This table holds calculated values of the bulk modulus, shear modulus and density for 17 crystals that contain fluorine. The calculations were done in UPET 0.3.1 at the PET-OMat-S level.

```
crystal             structure  bulk modulus (GPa)  shear modulus (GPa)  density (g/cm³)
V3C2F                   P-4m2              153.25                 89.8             4.94
MgF2                 P6_3/mmc               72.81                 41.5             2.55
MnZnF6                  Fm-3m               83.75                 34.3             3.35
RbCuF3       cubic perovskite               69.45                 32.2             4.82
RbKCu2F6                Fm-3m               70.93                 31.7             4.38
MnF2                   rutile               81.42                 29.1             3.73
CaCoF4                   Cmmm               79.08                 28.8             3.42
KCdF3        cubic perovskite               55.52                 21.0             3.88
NiWF6                     R-3               23.67                 20.4             5.19
Mn3ZnF8                 P-42m               86.74                 20.2             4.36
K2NaWF6                 Fm-3m               38.58                 19.3             3.98
PdPtF6                    R-3               34.26                 18.2             6.19
Cs2NaInF6               Fm-3m               32.73                 16.9             4.62
Cs4Ni3HgF12              R-3m               43.06                 16.2             5.28
KSnF3        cubic perovskite               42.62                 14.2             3.38
BaMnF6                  Fm-3m               42.58                 14.2             2.90
Na2NiF6                 Fm-3m               29.32                 12.6             3.24
```

The density ranges from 2.55 g/cm³ for MgF2 up to 6.19 g/cm³ for PdPtF6. If we compare the bulk modulus with the density, no consistent pattern appears for these crystals. Although Cs4Ni3HgF12 and BaMnF6 share nearly the same bulk modulus, 43.06 GPa and 42.58 GPa, they differ clearly in density, which is 5.28 g/cm³ for Cs4Ni3HgF12 and 2.90 g/cm³ for BaMnF6.